This table gathers calculated values of change in volume per atom and distance to the site's neighbours for 12 point defects in crystals that contain ruthenium. The calculations used PBEsol and were run in VASP 6.6.1.

| crystal | crystal structure | defect | change in volume (%) | mean distance to neighbours (Å) |
|---|---|---|---|---|
| Sr2TiRuO6 | P4/mmm | 8.33% N | 0.3 | 1.7691 |
| Ru3PbO8 | C2/m | Fe-doped, cell of 24 atoms | -1.9 | 1.9034 |
| RuO2 | rutile | 25% Cl | 16.4 | 2.3470 |
| Ru4SiGe3 | R3 | Bi-doped, cell of 32 atoms | 3.0 | 2.6240 |
| Ir3Ru7 | P3m1 | 4.76% Mn | -0.6 | 2.6367 |
| NbAl2Ru2WMo2 | P-4m2 | 12.5% Zn | -0.1 | 2.6730 |
| NbRu2Mo | P4/mmm | Mn-doped, cell of 32 atoms | -1.4 | 2.6754 |
| NiRuSi2 | P2_1 | Au-doped, −2% biaxial strain in the (001) plane, cell of 32 atoms | 1.4 | 2.6757 |
| Al5Ni2Ru3 | P2/m | 16.7% Mn | -0.4 | 2.7178 |
| Al6CoRhRu4 | P4mm | 16.7% Ga | 0.2 | 2.7227 |
| RuRe | P3m1 | 20% Pt | 1.1 | 2.7452 |
| Ta2NbRu3 | P4/mmm | Mn-doped, cell of 24 atoms | -1.7 | 2.8868 |

At the two ends of the change in volume per atom range sit RuO2 with 25% Cl, with 16.4 %, and Fe-doped Ru3PbO8, with -1.9 %. No clear trend links the change in volume per atom to the distance to the site's neighbours within this table. For the 3 crystals that contain oxygen, the change in volume per atom averages 4.9 %. The other crystals average 0.2 %.